Calculated band gap and formation energy for crystals that contain arsenic

This table holds calculated band gap and formation energy for 9 crystals that contain arsenic. The method was r2SCAN+D3(BJ), and the program was VASP 6.6.1. Unlike the other columns, mean atomic mass is taken from the formula, not calculated.

<table>
<tr><th>crystal</th><th>structure</th><th>band gap (eV)</th><th>mean atomic mass (u)</th><th>formation energy (eV/atom)</th></tr>
<tr><td>AsTe</td><td>rock salt</td><td>0.00</td><td>101</td><td>0.1210</td></tr>
<tr><td>HgSbAs</td><td>P3m1</td><td>0.00</td><td>132</td><td>0.0518</td></tr>
<tr><td>WAsBr</td><td>Pm</td><td>0.00</td><td>113</td><td>-0.0253</td></tr>
<tr><td>Ga2In2AsN3</td><td>Pm</td><td>0.00</td><td>61</td><td>-0.0524</td></tr>
<tr><td>PtAs2</td><td>P-3m1</td><td>0.00</td><td>115</td><td>-0.2189</td></tr>
<tr><td>BiSb2AsS6</td><td>Cm</td><td>1.02</td><td>72</td><td>-0.2967</td></tr>
<tr><td>SnAsBr</td><td>P3m1</td><td>0.55</td><td>91</td><td>-0.3168</td></tr>
<tr><td>ScIn2AsP2</td><td>P-6m2</td><td>0.00</td><td>69</td><td>-0.3820</td></tr>
<tr><td>SbAsI6</td><td>R3</td><td>2.16</td><td>120</td><td>-0.5558</td></tr>
</table>

Formation energy ranges from -0.5558 eV/atom for SbAsI6 to 0.1210 eV/atom for AsTe. A higher formation energy tends to go with a smaller band gap, with some exceptions. An exception is BiSb2AsS6. Its formation energy, -0.2967 eV/atom, is higher than that of ScIn2AsP2, -0.3820 eV/atom, but its band gap, 1.02 eV, is larger than the 0.00 eV of ScIn2AsP2. Not all of these crystals are necessarily possible to make, which these calculations cannot show, and some exist only on paper.